## Mean nearest-neighbour distance and formation energy across a set of crystals of three elements

For this exercise we calculated the mean nearest-neighbour distance and formation energy of 8 crystals of three elements with PBE, using CP2K, and collected the results in the table. Unlike the other values, the mean atomic mass needs no calculation beyond the formula.

```
crystal            mean nearest-neighbour distance (Å)  formation energy (eV/atom)  mean atomic mass (u)
Ti2AlC (P6_3/mmc)                                 2.30                     -0.7574                  33.7
ZrTiO4 (Pnc2)                                     1.92                     -3.2001                  33.8
GaIn2N3 (Cm)                                      2.07                     -0.0775                  56.9
Ba3SiO5 (I4/mcm)                                  2.15                     -2.8617                  57.8
AlIn3P4 (P-43m)                                   2.47                     -0.3514                  61.9
Pd3PtSi4 (Pm)                                     2.45                     -0.5413                  78.3
NbCoRu2 (P4/mmm)                                  2.71                     -0.1117                  88.5
Al2In5Sb7 (R3m)                                   2.81                     -0.1235                 105.7
```

The mean nearest-neighbour distance is largest for Al2In5Sb7, at 2.81 Å, and smallest for ZrTiO4, at 1.92 Å. In most cases, the crystal with the larger mean nearest-neighbour distance also has the higher mean atomic mass. Ti2AlC and GaIn2N3 go against this. The mean nearest-neighbour distance is larger for Ti2AlC (2.30 Å) than for GaIn2N3 (2.07 Å), whereas the mean atomic mass of Ti2AlC, 33.7 u, is lower than that of GaIn2N3, 56.9 u.